Computed ionisation energy, minimum direct gap and electron affinity of films with (001) faces

Calculated here with LAK in VASP 6.6.1: ionisation energy, minimum direct gap and electron affinity of 6 films with (001) faces, one row per crystal. Structures were relaxed beforehand with PBEsol.

| crystal | crystal structure | film | ionisation energy (eV) | minimum direct gap (eV) | electron affinity (eV) |
|---|---|---|---|---|---|
| YInN2(001) | I4_1/amd | 7.0 Å | 3.88 | 0.437 | 3.65 |
| NbSeBr(001) | F-43m | 10.3 Å | 4.80 | 0.609 | 4.25 |
| InSe(001) | Pnnm | 10.3 Å | 5.54 | 1.144 | 4.49 |
| BaSeS3(001) | P2_1/m | 13.6 Å | 5.26 | 1.606 | 3.65 |
| ScAlN2(001) | I4_1/amd | 6.3 Å | 3.98 | 1.855 | 2.12 |
| PbS(001) | rock salt | 11.8 Å | 4.56 | 1.889 | 2.67 |

Of all entries, InSe(001) comes out with the largest electron affinity (4.49 eV) and ScAlN2(001) with the smallest electron affinity (2.12 eV). Set side by side, ionisation energy and electron affinity mostly move in the same direction, a higher ionisation energy going with a larger electron affinity.

An exception is PbS(001) against YInN2(001). Its ionisation energy is higher (4.56 eV against 3.88 eV), yet its electron affinity is smaller (2.67 eV against 3.65 eV). Averaged over the 3 crystals that contain selenium, the electron affinity is 4.13 eV. The remaining crystals average 2.81 eV.